Calculated surface energy, density of states near the Fermi level and work function of films that contain arsenic

For 10 films that contain arsenic, the table lists surface energy, density of states near the Fermi level and work function. These are calculated values, obtained with PBEsol in GPAW.

| crystal | crystal structure | film | surface energy (J/m²) | DOS within 0.2 eV of the Fermi level (states/eV per atom) | work function (eV) |
|---|---|---|---|---|---|
| TaSiAs(100) | P4/nmm | 5.2 Å | 2.236 | 0.814 | 4.704 |
| AlWAs(110) | I4mm | 11.6 Å | 2.018 | 0.599 | 4.189 |
| LiZrSiAs(100) | P4/nmm | 7.3 Å | 1.823 | 0.486 | 3.968 |
| Hf2AsP(11-20) | P6_3/mmc | 3.7 Å | 1.485 | 0.494 | 4.677 |
| NiAs2(010) | Pnnm | 5.8 Å | 1.250 | 0.810 | 4.666 |
| KCo2SbAs(100) | I4mm | 3.8 Å | 1.068 | 1.339 | 4.261 |
| CaAs(10-10) | P-62m | 18.0 Å | 0.925 | 0.184 | 3.109 |
| SrAg2As2(100) | P4/nmm | 8.8 Å | 0.813 | 0.432 | 4.129 |
| BaPtAs(001) | P2_13 | 10.1 Å | 0.786 | 0.432 | 3.276 |
| LiAuAsCl(010) | Pmmn | 14.3 Å | 0.459 | 0.161 | 4.868 |

KCo2SbAs(100) has the highest density of states near the Fermi level in the table, at 1.339 states/eV per atom, and LiAuAsCl(010) the lowest, at 0.161 states/eV per atom. Broadly, the higher the density of states near the Fermi level, the higher the surface energy, though the rule is not strict.

The trend breaks down for KCo2SbAs(100) and AlWAs(110). Although KCo2SbAs(100) has the higher density of states near the Fermi level of the two (1.339 states/eV per atom and 0.599 states/eV per atom), its surface energy is lower than that of AlWAs(110) (1.068 J/m² and 2.018 J/m²). TaSiAs(100) and NiAs2(010) have almost the same density of states near the Fermi level (0.814 states/eV per atom and 0.810 states/eV per atom), but their surface energy differs clearly (2.236 J/m² against 1.250 J/m²).